## Crystals that contain nitrogen: density and mean nearest-neighbour distance

The following 9 crystals that contain nitrogen were calculated with MEAM in LAMMPS, and the table reports their density and mean nearest-neighbour distance. The mean atomic mass requires no calculation beyond the chemical formula of each crystal.

```
crystal,structure,density (g/cm³),mean nearest-neighbour distance (Å),mean atomic mass (u)
TiN,rock salt,5.4,2.12,31
TiN,P6_3/mmc,5.3,2.11,31
TiN,NiAs type,5.2,2.15,31
TiAlN2,P4/mmm,4.6,2.08,26
TiAl2N3,Pmmn,4.4,2.07,24
AlN,rock salt,4.0,2.05,20
AlN,NiAs type,3.8,2.08,20
AlN,zinc blende,3.3,1.89,20
AlN,R3m,3.3,1.89,20
```

Crystals with a higher density tend to have a larger mean nearest-neighbour distance as well, although the trend is not without exceptions. A case that does not fit is the comparison of TiAl2N3 (density 4.4 g/cm³, mean nearest-neighbour distance 2.07 Å) with AlN (NiAs type) (density 3.8 g/cm³, mean nearest-neighbour distance 2.08 Å), where the higher density is accompanied by a smaller mean nearest-neighbour distance.